### Crystals that contain iron compared by maximum zone-centre phonon frequency without LO shift, longitudinal speed of sound and transverse speed of sound

For 10 crystals that contain iron, the maximum zone-centre phonon frequency without LO shift, longitudinal speed of sound and transverse speed of sound below were calculated with SevenNet-0 in SevenNet 0.13.0.

| crystal | structure | max. phonon at Γ, no LO shift (cm⁻¹) | longitudinal speed of sound (km/s) | transverse speed of sound (km/s) |
|---|---|---|---|---|
| CaZnFe4O8 | R3m | 634.1 | 6.7 | 3.4 |
| MnFeB2 | Amm2 | 644.0 | 7.2 | 3.6 |
| BeFeNi2 | P4/mmm | 513.8 | 5.1 | 2.0 |
| Fe3CoNi2 | P4/mmm | 273.3 | 5.0 | 2.5 |
| La2FeMoSi2 | P-4m2 | 366.2 | 4.0 | 2.0 |
| MnFeCo3Ni3 | R-3m | 255.9 | 4.7 | 2.3 |
| Fe2NiPt | P3m1 | 298.5 | 4.9 | 1.9 |
| FeCo4 | C2/m | 244.2 | 5.5 | 2.6 |
| TaFe2 | cubic Laves | 268.7 | 4.2 | 2.0 |
| FeCo2Pb | Heusler | 155.3 | 4.1 | 1.4 |

Of these, MnFeB2 has the highest longitudinal speed of sound (7.2 km/s) and La2FeMoSi2 the lowest longitudinal speed of sound (4.0 km/s). Where the transverse speed of sound is higher, the longitudinal speed of sound tends to be higher as well. La2FeMoSi2 breaks this tendency: its transverse speed of sound is higher than that of Fe2NiPt (2.0 km/s against 1.9 km/s), yet its longitudinal speed of sound is lower (4.0 km/s against 4.9 km/s).

Such calculations leave open whether every crystal here can be made. Some exist only on paper.